**Calculated minimum direct gap, lattice parameter b, density and lattice parameter a for crystals of space group P-1 that contain oxygen**

Calculations with PBEsol in GPAW 26.7.0 gave the minimum direct gap, lattice parameter b, density and lattice parameter a listed here. The table holds 7 crystals of space group P-1 that contain oxygen.

```
crystal    minimum direct gap (eV)  b (Å)  density (g/cm³)  a (Å)
BaCdAs2O7                     2.69  7.325              5.3  5.822
VCdBiO6                       0.85  6.884              6.5  5.295
TaVCdO6                       2.25  6.858              6.5  5.171
Rb4SiO4                       2.79  6.839              4.0  6.728
VCdAsO6                       1.48  6.718              5.3  4.957
Hf2SiSnO8                     2.97  5.523              7.8  4.706
TaVO5                         1.79  5.401              6.7  4.776
```

The largest lattice parameter a in the table belongs to Rb4SiO4. The smallest belongs to Hf2SiSnO8. Crystals with a larger lattice parameter a mostly have a lower density. Compare VCdBiO6 with VCdAsO6. VCdBiO6 has the larger lattice parameter a: 5.295 Å against 4.957 Å. Its density is higher, though: 6.5 g/cm³ against 5.3 g/cm³. Consider the 4 crystals that contain vanadium. On average their lattice parameter a is 5.050 Å. The remaining crystals average 5.752 Å.